### Calculated densities of states near the Fermi level of crystals that contain selenium

The densities of states near the Fermi level given here for 9 crystals that contain selenium were obtained by calculation, with LDA as the method and PySCF 2.15.1 as the code. Structural relaxation was carried out earlier with PBE+D3(BJ), and the relaxed structures served as input for these calculations. While the other values are calculated, the mean atomic mass is simply obtained from the chemical formula.

| crystal | structure | mean atomic mass (u) | DOS within 0.2 eV of the Fermi level (states/eV per atom) |
|---|---|---|---|
| Hf3Te2Se4 | P-3m1 | 122.95 | 0.183 |
| LiGaSeS | P3m1 | 46.92 | 0.191 |
| ZrSnSe2S2 | Pm | 72.00 | 0.206 |
| ZrSe2 | P6_3/mmc | 83.06 | 0.244 |
| MoSnSe2S2 | P3m1 | 72.79 | 0.269 |
| NbMoSe2S2 | Pm | 68.49 | 0.434 |
| Sb2Se | P4/nmm | 107.50 | 0.452 |
| ReWSe4 | P-6m2 | 114.32 | 0.562 |
| ReSnSe3S | P3m1 | 95.65 | 0.571 |

Looking at the density of states near the Fermi level column, ReSnSe3S stands at the top with 0.571 states/eV per atom, whereas Hf3Te2Se4, at 0.183 states/eV per atom, has the lowest density of states near the Fermi level of the table. Within this set of crystals, the mean atomic mass does not depend on the density of states near the Fermi level in any evident manner.